Here 7 crystals of the NiAs type that contain antimony are listed with formation energies. These values were calculated in Quantum ESPRESSO with PBE. Unlike the other columns, the mean atomic mass follows directly from the formula.

| crystal | formation energy (eV/atom) | mean atomic mass (u) |
|---|---|---|
| MnSb | -0.0324 | 88.35 |
| NaSb | 0.1576 | 72.38 |
| FeSb | 0.0545 | 88.80 |
| NiSb | -0.2399 | 90.23 |
| PtSb | -0.3898 | 158.42 |
| CrSb | 0.1047 | 86.88 |
| PdSb | -0.4136 | 114.09 |

A higher mean atomic mass mostly goes with a lower formation energy. This is a tendency, not a strict rule. One exception is FeSb. Its mean atomic mass of 88.80 u exceeds the 88.35 u of MnSb. Its formation energy, 0.0545 eV/atom, is nevertheless higher than the -0.0324 eV/atom of MnSb.